Crystals that contain thorium: bulk modulus, volume per atom, transverse speed of sound and Poisson's ratio

UPET 0.3.1 calculations with PET-OMat-S give the bulk modulus, volume per atom, transverse speed of sound and Poisson's ratio of the 19 crystals that contain thorium listed here.

| crystal | bulk modulus (GPa) | volume per atom (Å³) | transverse speed of sound (km/s) | Poisson's ratio |
|---|---|---|---|---|
| Th2FeReB8 (Amm2) | 219.5 | 10.8 | 4.06 | 0.197 |
| ThOs2 (cubic Laves) | 204.2 | 19.3 | 1.04 | 0.455 |
| ThIr (Cmcm) | 129.1 | 23.7 | 1.45 | 0.389 |
| ThCr2Si2 (I4/mmm) | 126.0 | 17.2 | 2.84 | 0.292 |
| ThPtSn (half-Heusler) | 110.6 | 26.4 | 1.92 | 0.330 |
| Th3Co3Sn2Pb (Amm2) | 104.5 | 21.6 | 2.01 | 0.310 |
| ThAl4Co (Cmcm) | 99.6 | 18.1 | 3.18 | 0.243 |
| Th3YP8 (Pm) | 93.8 | 21.1 | 2.88 | 0.250 |
| Th2GdFe9 (R3m) | 91.8 | 15.6 | 1.78 | 0.346 |
| ThNi (Pnma) | 85.5 | 21.5 | 1.41 | 0.380 |
| ThBi (CsCl type) | 74.0 | 30.7 | 1.34 | 0.367 |
| ThSb2 (P4/nmm) | 72.3 | 29.9 | 1.80 | 0.326 |
| Th5Sn3 (P6_3/mcm) | 69.4 | 31.3 | 1.77 | 0.302 |
| Th2Zn (I4/mcm) | 67.2 | 27.2 | 1.53 | 0.332 |
| Th2BiN2 (I4/mmm) | 66.7 | 23.7 | 1.92 | 0.270 |
| ThBiTe (P4/nmm) | 65.4 | 31.5 | 1.66 | 0.316 |
| Th2Cu (I4/mcm) | 65.3 | 25.7 | 1.25 | 0.376 |
| ThInTe (P4/nmm) | 64.5 | 30.1 | 1.84 | 0.302 |
| Th3Na (Cu3Au type) | 44.3 | 32.1 | 1.54 | 0.286 |

ThOs2 has the highest Poisson's ratio (0.455), Th2FeReB8 the lowest (0.197). Transverse speed of sound and Poisson's ratio tend to move in opposite directions across the table. The trend does not hold for ThPtSn and Th3Na: with a higher transverse speed of sound (1.92 km/s against 1.54 km/s), ThPtSn has a higher Poisson's ratio (0.330 against 0.286).